# Crystals of space group P3m1 that contain selenium: elastic constant C33 and lattice parameter a

Here are the calculated elastic constant C33 and lattice parameter a of 8 crystals of space group P3m1 that contain selenium. Method: PET-MAD-S 1.6, run in UPET.

| crystal | C33 (GPa) | a (Å) |
|---|---|---|
| BeCdTeSe | 118.97 | 4.1002 |
| Cu4TeSeS2 | 121.51 | 3.7463 |
| Zn6Se5S | 122.80 | 3.9687 |
| LiInSe2 | 45.10 | 4.1901 |
| Cd6Se5S | 78.04 | 4.3090 |
| MgHg7Se2S6 | 82.06 | 4.2219 |
| Hg6Se5S | 80.65 | 4.3431 |
| Zn2SeS | 129.31 | 3.9063 |

- Across the table, the lattice parameter a ranges from 3.7463 Å for Cu4TeSeS2 to 4.3431 Å for Hg6Se5S.
- Where the elastic constant C33 is higher, the lattice parameter a is usually smaller.
- Hg6Se5S is an exception. Its elastic constant C33 is higher than that of LiInSe2 (80.65 GPa against 45.10 GPa), but its lattice parameter a is larger (4.3431 Å against 4.1901 Å).
- Down the group, the lattice parameter a rises at each step: Zn6Se5S 3.9687 Å, Cd6Se5S 4.3090 Å, Hg6Se5S 4.3431 Å.